This table covers 7 crystals of space group P4/mmm that contain aluminium. Its columns give the density of states near the Fermi level, density, Fermi velocity and mean nearest-neighbour distance, computed with vdW-DF-cx using SIESTA.

```
crystal,DOS within 0.2 eV of the Fermi level (states/eV per atom),density (g/cm³),mean Fermi velocity (×10⁵ m/s),mean nearest-neighbour distance (Å)
TiAl,0.9,3.9,3.700,2.8077
AlInO2,0.2,5.1,3.557,2.0763
AlCu,0.3,5.6,9.433,2.6050
La2AlCu,0.9,6.2,3.253,3.1539
Al2NiRu,0.2,7.0,5.929,2.5458
Al2CoRu,0.6,7.1,4.026,2.5362
Al2RhRu,0.4,8.0,5.824,2.5896
```

The density of states near the Fermi level and the mean nearest-neighbour distance tend to move together. A higher density of states near the Fermi level usually comes with a larger mean nearest-neighbour distance. There can be exceptions. Compare Al2CoRu with AlCu. The density of states near the Fermi level is 0.6 states/eV per atom for Al2CoRu and 0.3 states/eV per atom for AlCu. The mean nearest-neighbour distance is 2.5362 Å for Al2CoRu and 2.6050 Å for AlCu. So here the trend breaks, since the mean nearest-neighbour distance of Al2CoRu is smaller. In the table, La2AlCu has the largest mean nearest-neighbour distance. That value is 3.1539 Å. At the other end sits AlInO2, with 2.0763 Å.